Calculated density and volume per atom of elemental crystals

Each row gives density and volume per atom for one of 18 elemental crystals. The values come from PBEsol+D4 calculations in VASP.

```
crystal,density (g/cm³),volume per atom (Å³)
C (C2/m),2.18,9.15
Tc (P6_3/mmc),11.65,13.83
Pd (fcc),12.34,14.32
W (Pm-3n),19.36,15.77
Al (Immm),2.83,15.83
Ag (fcc),11.07,16.18
Au (fcc),19.62,16.67
Ge (I4_1/amd),6.72,17.95
Si (diamond),2.36,19.79
Cd (fcc),9.10,20.51
Ge (P6_3/mmc),5.38,22.40
Ge (diamond),5.38,22.43
Sb (fcc),7.98,25.33
Br (Immm),4.66,28.45
Br (Cmce),4.66,28.49
Pb (fcc),11.80,29.15
Bi (P2/m),10.70,32.42
Hf (diamond),8.96,33.07
```

Hf has the largest volume per atom in the table, at 33.07 Å³. C has the smallest, at 9.15 Å³. Knowing the density of a crystal here says little about its volume per atom. Density is the mean atomic mass divided by the volume per atom. With mass in u and volume in Å³, multiply by 1.6605 to get g/cm³. The density is 9.10 g/cm³ for Cd and 8.96 g/cm³ for Hf, almost equal. The volume per atom, however, is 20.51 Å³ and 33.07 Å³.